### Films with (11-20) faces and their ionisation energy, surface energy and minimum direct gap

This table gives ionisation energy, surface energy and minimum direct gap for 7 films with (11-20) faces. The values are not measured. They were calculated with PBEsol, using VASP.

```
crystal          crystal structure    film  ionisation energy (eV)  surface energy (J/m²)  minimum direct gap (eV)
Zn2TeS(11-20)                  R3m   8.1 Å                     5.5                   0.26                    1.865
K5Br2Cl3(11-20)               R-3m   6.8 Å                     5.5                   0.26                    3.934
GaAlAs2(11-20)                 R3m  14.0 Å                     5.1                   0.77                    1.065
SnPbTeSe(11-20)                R3m   4.4 Å                     4.7                   0.26                    1.158
ScAlN2(11-20)                 R-3m   4.5 Å                     3.6                   3.11                    0.266
ZnSiN2(11-20)                  R3m   7.7 Å                     5.6                   1.26                    1.201
ZnSnTeC(11-20)                 R3m   7.6 Å                     4.8                   0.63                    0.674
```

- Crystals with a higher ionisation energy mostly have a larger minimum direct gap as well. This is a tendency, not a strict rule.
- The tendency does not hold for ZnSiN2(11-20) and K5Br2Cl3(11-20). For ZnSiN2(11-20), the ionisation energy is 5.6 eV and the minimum direct gap is 1.201 eV. For K5Br2Cl3(11-20), they are 5.5 eV and 3.934 eV. So ZnSiN2(11-20) has the higher ionisation energy but the smaller minimum direct gap.
- K5Br2Cl3(11-20) has the largest minimum direct gap, 3.934 eV. ScAlN2(11-20) has the smallest, 0.266 eV.